# Table of longitudinal speed of sound, transverse speed of sound and lattice parameter b for crystals of space group Pmmm

The values in the following table are longitudinal speed of sound, transverse speed of sound and lattice parameter b for 9 crystals of space group Pmmm, all computed with LDA in the unnamed code.

\begin{tabular}{lrrr}
\hline
crystal & longitudinal speed of sound (km/s) & transverse speed of sound (km/s) & b (Å) \\
\hline
InNiCuPd & 5.09 & 2.570 & 3.7642 \\
MnInNiRh & 5.32 & 2.704 & 3.9738 \\
MnAlNiIr & 5.50 & 2.748 & 3.8632 \\
Sc2AlInN4 & 8.71 & 5.217 & 4.4249 \\
NiCuPdSb & 4.79 & 2.128 & 3.7491 \\
MnAlNiRh & 6.10 & 3.002 & 3.8962 \\
ScAl2InN4 & 8.90 & 5.290 & 4.3248 \\
MnAlNiAu & 5.11 & 2.606 & 3.7016 \\
MnGaNiRh & 5.76 & 2.900 & 3.8174 \\
\hline
\end{tabular}

Longitudinal speed of sound and transverse speed of sound put the crystals in precisely the same order. The highest longitudinal speed of sound in the table belongs to ScAl2InN4 (8.90 km/s), the lowest to NiCuPdSb (4.79 km/s). Down the group the longitudinal speed of sound decreases step by step: MnAlNiRh 6.10 km/s, MnGaNiRh 5.76 km/s, MnInNiRh 5.32 km/s. Averaged over the 5 crystals that contain aluminium, the longitudinal speed of sound is 6.86 km/s. For the rest it is 5.24 km/s.

It should be kept in mind that calculations like these do not show which of the crystals can be made. Some have so far been described only on paper.